### Worked example: formation energy and density of crystals that contain sulfur

Below you will find 18 crystals that contain sulfur, together with their formation energy and density. These numbers were calculated using VASP and PBEsol. Bear in mind that the mean atomic mass needs no calculation of this kind, since it comes straight from the formula.

| crystal | structure | formation energy (eV/atom) | mean atomic mass (u) | density (g/cm³) |
|---|---|---|---|---|
| PtReTe2S2 | Imm2 | -0.2555 | 116.8 | 8.40 |
| Hg2SeS | P3m1 | -0.1763 | 128.1 | 7.80 |
| InTlAu2S4 | P222_1 | -0.1546 | 105.2 | 7.24 |
| SnPb2S3 | Immm | -0.5163 | 104.9 | 6.96 |
| Sn5Pb5Te4S6 | Cm | -0.4037 | 116.6 | 6.93 |
| Ga2Cu2Se3S | I4/mmm | -0.2808 | 66.9 | 6.46 |
| MgHg2SeS2 | I-4m2 | -0.5827 | 94.8 | 6.17 |
| Cu2BiPS2 | I4/mmm | 0.0232 | 71.9 | 5.90 |
| SnSO | P2_13 | -0.8890 | 55.6 | 5.89 |
| Cu4AgS4 | P-3m1 | -0.1898 | 54.5 | 5.53 |
| Cd6TeSe3S2 | Cm | -0.5389 | 91.9 | 5.47 |
| Mg2SnSe2S | I4mm | -0.9531 | 59.6 | 4.53 |
| MgGeSnS3 | P3m1 | -0.6850 | 52.0 | 4.26 |
| Be3CdSe2S2 | R3m | -0.7461 | 45.2 | 4.20 |
| CaZr2PbS6 | Pmm2 | -1.3193 | 62.2 | 4.14 |
| TaNb2VS10 | Cm | -0.5761 | 52.7 | 3.80 |
| Zr2SiGeS8 | Pmmm | -0.8119 | 45.0 | 3.62 |
| YScB2S6 | R-3 | -1.1387 | 34.8 | 2.88 |

Of the crystals in the table, Cu2BiPS2 has the highest formation energy, at 0.0232 eV/atom, and CaZr2PbS6 has the lowest, at -1.3193 eV/atom. As a rule, crystals with a higher density also have a higher formation energy, though there are exceptions. Compared with TaNb2VS10, SnSO has the higher density (5.89 g/cm³ against 3.80 g/cm³), yet its formation energy of -0.8890 eV/atom is lower than the -0.5761 eV/atom of TaNb2VS10. Although Cu2BiPS2 and SnSO are almost level in density (5.90 g/cm³ against 5.89 g/cm³), the formation energy of Cu2BiPS2 is 0.0232 eV/atom and that of SnSO is -0.8890 eV/atom. The 3 crystals that contain copper have a mean formation energy of -0.1491 eV/atom, while the rest have a mean of -0.6498 eV/atom.